The Poisson's ratio, elastic constant C44, elastic constant C33 and mean nearest-neighbour distance of crystals that contain nickel

The table below lists the Poisson's ratio, elastic constant C44, elastic constant C33 and mean nearest-neighbour distance of 8 crystals that contain nickel, all calculated with MACE-MPA-0 in MACE.

| crystal | structure | Poisson's ratio | C44 (GPa) | C33 (GPa) | mean nearest-neighbour distance (Å) |
|---|---|---|---|---|---|
| Co2NiPd | P-6m2 | 0.301 | 84.78 | 372 | 2.516 |
| FeNiPd2 | P4/mmm | 0.301 | 108.42 | 209 | 2.667 |
| Al4Ni5Cu | P4/mmm | 0.334 | 115.71 | 209 | 2.477 |
| NiPtIr6 | P-6m2 | 0.337 | 86.72 | 440 | 2.694 |
| InNiAuSn | P3m1 | 0.337 | 37.34 | 163 | 2.657 |
| Fe2NiCu | P3m1 | 0.348 | 38.35 | 267 | 2.530 |
| AlNi3Bi | P-6m2 | 0.355 | 29.39 | 241 | 2.430 |
| Zr2V3Ni | R-3m | 0.370 | 38.27 | 197 | 2.690 |

Crystals whose elastic constant C44 is higher mostly turn out to have a lower Poisson's ratio. Al4Ni5Cu and Co2NiPd are a case where the tendency fails, since Al4Ni5Cu has the higher elastic constant C44 (115.71 GPa compared with 84.78 GPa) but a Poisson's ratio that is higher (0.334 compared with 0.301).